# Crystals of two elements: calculated maximum atomic spin moment and band gap

I ran HSE03 calculations in VASP for 8 crystals of two elements, and the table gives the resulting maximum atomic spin moment and band gap. The structures were not relaxed in these runs, as that had already been done with PBE. I took the mean atomic mass directly from the formula, as it did not come out of the calculations.

| crystal | mean atomic mass (u) | max. spin moment of an atom (μB) | band gap (eV) |
|---|---|---|---|
| NiF2 (P4_2/mnm) | 32.2 | 1.791 | 5.58 |
| CoF2 (P4_2/mnm) | 32.3 | 2.781 | 4.70 |
| MnF2 (P4_2/mnm) | 31.0 | 4.638 | 4.60 |
| VF2 (rutile) | 29.6 | 2.731 | 2.75 |
| Cr2Cl5 (C2/c) | 40.2 | 3.754 | 1.46 |
| Cr2Br5 (C2/c) | 71.9 | 3.794 | 1.02 |
| FeSe (NiAs type) | 67.4 | 3.506 | 0.00 |
| VO2 (P4_2/mnm) | 27.6 | 1.044 | 0.00 |

The band gap did not follow the mean atomic mass in any clear way here. I split the table into the 4 crystals that contain fluorine and the remainder. The mean band gap was 4.41 eV for the first group and 0.62 eV for the second.